**Table of calculated formation energy, effective electron mass and band gap: crystals of four elements**

The table lists the formation energy, effective electron mass and band gap of 17 crystals of four elements, calculated with OFR2 in VASP 6.6.1.

```
crystal      structure  formation energy (eV/atom)  electron mass (mₑ)  band gap (eV)
MgCd2HgSe4       I-42m                      -0.710                0.09          0.862
AlCd2AgSe4       I-42m                      -0.658                0.11          0.981
Zr4PdPt3Ge4      P-43m                      -1.010                0.96          1.039
NaMg4As2P       P4/mmm                      -0.605                0.40          0.849
Nb4Co4Si3Ge      P-43m                      -0.655                0.24          0.962
AlGaAg2O4        P-6m2                      -1.686                0.44          1.052
InCd2AgSe4       I-42m                      -0.561                0.05          0.373
Bi4TeSO4          Cmmm                      -0.983                0.16          0.394
KMg4As2P        P4/mmm                      -0.693                0.41          1.261
Hf4PdPt3Ge4      P-43m                      -0.964                0.87          0.965
AlGaAg2O4        P-3m1                      -1.686                0.39          1.145
Be2SiGeP4          I-4                      -0.360                0.34          0.945
YScV2O8            I-4                      -3.055                2.19          2.540
Nb4Co4SiGe3      P-43m                      -0.605                0.26          1.139
Ba2TaAlO6        Fm-3m                      -3.153                0.89          3.687
Ga3BP2N2         P-4m2                      -0.392                0.14          0.304
Hf2SiGeO8        I-4m2                      -2.974                0.56          4.950
```

Be2SiGeP4 has the highest formation energy in the table, at -0.360 eV/atom, and Ba2TaAlO6 the lowest, at -3.153 eV/atom. Where the band gap is larger, the formation energy is mostly lower. Nb4Co4SiGe3 departs from this tendency: its band gap is larger than that of Bi4TeSO4 (1.139 eV against 0.394 eV), yet its formation energy is higher (-0.605 eV/atom against -0.983 eV/atom). KMg4As2P and Zr4PdPt3Ge4 also depart from the tendency: KMg4As2P has the larger band gap (1.261 eV against 1.039 eV), yet its formation energy is higher (-0.693 eV/atom against -1.010 eV/atom).